**Lattice parameter a, longitudinal speed of sound and shear modulus of crystals of space group Aem2**

I calculated the lattice parameter a, longitudinal speed of sound and shear modulus of 11 crystals of space group Aem2 with PET-OMat-S, using UPET 0.3.1, and the table lists the results.

| crystal | a (Å) | longitudinal speed of sound (km/s) | shear modulus (GPa) |
|---|---|---|---|
| CoNiB | 7.01 | 7.00 | 106.3 |
| CdCu2SiS4 | 7.62 | 4.66 | 22.9 |
| ZrZnCu2Se4 | 7.99 | 3.63 | 12.2 |
| GaCuSiSe4 | 8.04 | 3.67 | 20.8 |
| Al2Ga2SbAs2P | 8.21 | 5.13 | 37.3 |
| Zn2GeSnAs4 | 8.27 | 4.23 | 29.6 |
| In2CuAgSe4 | 8.48 | 3.53 | 15.9 |
| CdAg2SnSe4 | 8.69 | 3.22 | 11.8 |
| CdAg2SiTe4 | 8.97 | 3.04 | 11.7 |
| GaInAg2Te4 | 9.15 | 3.07 | 12.7 |
| MgZnCd2Te4 | 9.17 | 3.32 | 14.5 |

Where one crystal has a higher shear modulus than another, its longitudinal speed of sound is usually higher too. MgZnCd2Te4 has a higher shear modulus than ZrZnCu2Se4 (14.5 GPa against 12.2 GPa), yet its longitudinal speed of sound is lower: 3.32 km/s against 3.63 km/s. The highest shear modulus in the table belongs to CoNiB (106.3 GPa), the lowest to CdAg2SiTe4 (11.7 GPa). Not all of these crystals need be possible to make, and calculations of this kind cannot settle the question. Some exist only on paper.